For 17 films that contain silicon, the density of states near the Fermi level and work function were computed with LDA using SIESTA 5.4.2, and the results are collected in the following table. The geometries were taken from an earlier relaxation with PBEsol.

\begin{tabular}{lrrrr}
\hline
crystal & crystal structure & film & DOS within 0.2 eV of the Fermi level (states/eV per atom) & work function (eV) \\
\hline
NiPdSi2(100) & Pmn2\_1 & 8.5 Å & 0.399 & 4.828 \\
VSi2(0001) & P6\_222 & 6.3 Å & 1.046 & 4.253 \\
ZrTaIr2Si2(100) & Pmn2\_1 & 5.8 Å & 0.861 & 4.469 \\
HfTiSi4(001) & C2/m & 12.8 Å & 0.330 & 4.741 \\
CoReSi2(001) & P2\_1 & 14.0 Å & 0.628 & 4.507 \\
TiSi2(010) & Fddd & 6.1 Å & 0.629 & 4.734 \\
TaSiAs(100) & P4/nmm & 7.0 Å & 0.628 & 4.610 \\
ZrTiSi4(010) & Amm2 & 5.4 Å & 0.788 & 4.345 \\
ZrCuSi2(100) & P4/nmm & 5.5 Å & 0.538 & 4.242 \\
TiPdSi2(010) & P2\_1/m & 3.5 Å & 0.832 & 4.566 \\
WSiC2(11-20) & P3m1 & 9.3 Å & 0.347 & 4.750 \\
PtSi(001) & Pnma & 8.9 Å & 0.433 & 4.883 \\
TiSiGe(001) & C2/c & 8.6 Å & 0.817 & 3.865 \\
ScVSi2(010) & Pmc2\_1 & 5.0 Å & 1.321 & 3.617 \\
TiSi(010) & Pnma & 5.4 Å & 0.625 & 4.098 \\
CoPdSi2(001) & P2\_1 & 13.8 Å & 0.444 & 4.983 \\
TiMoSi4(001) & P2/c & 5.9 Å & 0.572 & 4.803 \\
\hline
\end{tabular}

The work functions roughly run against the densities of states near the Fermi level, with the smaller work functions found mostly among the crystals of higher density of states near the Fermi level. Compare TiPdSi2(010) and TiSi(010): the density of states near the Fermi level is higher for TiPdSi2(010) (0.832 states/eV per atom against 0.625 states/eV per atom), whereas the work function of TiPdSi2(010) is larger (4.566 eV against 4.098 eV). This does not follow the tendency. The lowest density of states near the Fermi level was calculated for HfTiSi4(001), 0.330 states/eV per atom, whereas ScVSi2(010) reaches the highest density of states near the Fermi level in the set, 1.321 states/eV per atom.